**Maximum atomic spin moment, density of states near the Fermi level and degree of spin polarisation near the Fermi level of crystals that contain germanium**

The table lists 6 crystals that contain germanium with their maximum atomic spin moment, density of states near the Fermi level and degree of spin polarisation near the Fermi level. Every value comes from my r2SCAN calculations in VASP 6.6.1.

| crystal | max. spin moment of an atom (μB) | DOS within 0.2 eV of the Fermi level (states/eV per atom) | degree of spin polarisation (%) |
|---|---|---|---|
| Co2NiGe (Heusler) | 1.4 | 0.7 | 52.5 |
| Nb3Co3Si2Ge (P-6) | 0.7 | 0.6 | 14.9 |
| FeGe (C2/m) | 2.5 | 0.5 | 25.0 |
| CrCo2Ge (Heusler) | 2.3 | 0.5 | 94.4 |
| CoRuSiGe (Pmn2_1) | 1.0 | 0.5 | 59.4 |
| Co2MoGe (Heusler) | 1.5 | 0.3 | 96.6 |

- There is a loose tendency for crystals with a higher density of states near the Fermi level to have a lower degree of spin polarisation near the Fermi level.
- An exception I noticed is Co2NiGe: its density of states near the Fermi level of 0.7 states/eV per atom is above the 0.6 states/eV per atom of Nb3Co3Si2Ge, but its degree of spin polarisation near the Fermi level, 52.5 %, is higher than the 14.9 % I get for Nb3Co3Si2Ge.
- I get the highest density of states near the Fermi level for Co2NiGe (0.7 states/eV per atom) and the lowest density of states near the Fermi level for Co2MoGe (0.3 states/eV per atom).